This table gives calculated densities of states near the Fermi level of 11 crystals of space group P-3m1. The calculations were done with PBE in GPAW with local orbitals. The mean atomic mass is not a calculated result. It follows from the chemical formula.

| crystal | mean atomic mass (u) | DOS within 0.2 eV of the Fermi level (states/eV per atom) |
|---|---|---|
| Al3Cu2 | 41.6 | 0.288 |
| FeMoP2 | 53.4 | 0.623 |
| CoMoP2 | 54.2 | 0.551 |
| SiSn | 73.4 | 0.293 |
| CaZn2Sb2 | 82.9 | 0.039 |
| Zn3Te2Se | 88.4 | 0.399 |
| Cd3Te2Se | 111.9 | 0.335 |
| PtAs2 | 115.0 | 0.457 |
| CuAuSn2 | 124.5 | 0.336 |
| PtTeSe | 133.9 | 0.398 |
| AuPdSn2 | 135.2 | 0.358 |

Compared crystal by crystal, density of states near the Fermi level and mean atomic mass follow no recognizable pattern. Zn3Te2Se and PtTeSe nearly match in density of states near the Fermi level (0.399 states/eV per atom and 0.398 states/eV per atom), whereas their mean atomic masses stand clearly apart at 88.4 u and 133.9 u.